For 11 crystals that contain zinc, the volume per atom, effective hole mass and effective electron mass were calculated with r2SCAN, using GPAW 26.7.0, and are collected in the table that follows. It should be kept in mind that the mean atomic mass follows from the formula alone and is not a computed result.

| crystal | structure | mean atomic mass (u) | volume per atom (Å³) | hole mass (mₑ) | electron mass (mₑ) |
|---|---|---|---|---|---|
| ZnS | wurtzite | 48.72 | 19.46 | 0.48 | 0.20 |
| ZnCd2HgTe4 | P3m1 | 125.15 | 33.43 | 0.17 | 0.07 |
| Zn3CdO4 | Amm2 | 46.57 | 13.37 | 0.41 | 0.16 |
| ZnCdO2 | P3m1 | 52.45 | 13.89 | 0.30 | 0.10 |
| CdZnS2 | R3m | 60.48 | 22.27 | 0.40 | 0.17 |
| ZnCdSeS | Pm | 72.21 | 23.83 | 0.32 | 0.14 |
| V2ZnO6 | C2/m | 29.25 | 11.17 | 1.26 | 1.75 |
| Zn4TeSeS2 | P3m1 | 66.53 | 22.32 | 0.33 | 0.17 |
| Zn2BeSeS2 | P3m1 | 47.14 | 18.81 | 0.39 | 0.21 |
| Zn2SeS | R3m | 60.45 | 20.95 | 0.33 | 0.17 |
| MgZnTeSe | Pmm2 | 74.06 | 27.59 | 0.38 | 0.18 |

- The volume per atom ranges from 11.17 Å³ for V2ZnO6 to 33.43 Å³ for ZnCd2HgTe4.
- A higher mean atomic mass is generally accompanied by a larger volume per atom in this table.
- One exception is ZnCdO2. Its mean atomic mass of 52.45 u exceeds the 48.72 u of ZnS, while its volume per atom, at 13.89 Å³, is smaller than that of ZnS, at 19.46 Å³.
- The mean volume per atom is 12.81 Å³ among the 3 crystals that contain oxygen and 23.58 Å³ among the rest.